Here are the calculated mean nearest-neighbour distance and surface energy of 9 films with (10-10) faces that contain arsenic. Method: MACE-MPA-0, run in MACE.

| crystal | crystal structure | film | mean nearest-neighbour distance (Å) | surface energy (J/m²) |
|---|---|---|---|---|
| NiAs(10-10) | NiAs type | 6.2 Å | 2.38 | 0.8 |
| TiTl2As2S6(10-10) | P-3 | 17.2 Å | 2.41 | 0.2 |
| Al5GaAs6(10-10) | P31m | 12.1 Å | 2.45 | 0.6 |
| AlGaInAs3(10-10) | P6_3mc | 3.5 Å | 2.48 | 0.4 |
| Hf3As2S3(10-10) | P-62m | 18.5 Å | 2.51 | 1.4 |
| In6Sb3AsP2(10-10) | P31m | 13.4 Å | 2.64 | 0.3 |
| InAs(10-10) | wurtzite | 15.1 Å | 2.65 | 0.4 |
| In3Sb2As(10-10) | P-3m1 | 3.5 Å | 2.79 | 0.3 |
| NaSrAs(10-10) | P-62m | 6.7 Å | 2.98 | 0.7 |

There is no clear trend between surface energy and mean nearest-neighbour distance among these crystals. The largest mean nearest-neighbour distance is found for NaSrAs(10-10) (2.98 Å), the smallest mean nearest-neighbour distance for NiAs(10-10) (2.38 Å).